**Films with (110) faces, calculated ionisation energy and band gap**

The table lists 14 films with (110) faces with their ionisation energy and band gap, calculated with PBE in VASP.

| crystal | crystal structure | film | ionisation energy (eV) | band gap (eV) |
|---|---|---|---|---|
| In3SbAs2(110) | – | 13 Å, Sb at the surface | 4.52 | 0.3 |
| TiC(110) | zinc blende | 10.0 Å | 3.62 | 0.3 |
| SnTe(110) | rock salt | 13.6 Å | 4.48 | 0.4 |
| In3As2P(110) | – | 13 Å, P at the surface | 4.98 | 0.5 |
| In2SbAs(110) | – | 9 Å, Sb at the surface | 4.47 | 0.6 |
| InAs(110) | – | 9 Å, As at the surface | 4.90 | 0.8 |
| AlAs(110) | zinc blende | 8.1 Å | 5.36 | 1.2 |
| BaTe(110) | rock salt | 22.6 Å | 3.96 | 1.3 |
| SnPbO2(110) | Imma | 3.9 Å | 4.91 | 1.5 |
| Cs2PtBr4Cl2(110) | – | 8 Å, Cl at the surface | 6.39 | 1.8 |
| Ba2ZnMoO6(110) | Fm-3m | 11.6 Å | 5.43 | 2.0 |
| Si(110) | Ia-3 | 4.7 Å, H-capped | 5.06 | 2.1 |
| TlI(110) | rock salt | 10.1 Å | 5.46 | 2.6 |
| CsI(110) | rock salt | 16.7 Å | 5.12 | 3.4 |

A tendency is seen for the band gap to be larger in crystals whose ionisation energy is higher. An exception is In3As2P(110): its ionisation energy is higher than that of BaTe(110) (4.98 eV against 3.96 eV), yet its band gap is smaller (0.5 eV against 1.3 eV). Split by whether they contain indium, the crystals give mean band gaps of 0.6 eV (4 crystals) and 1.7 eV (the rest).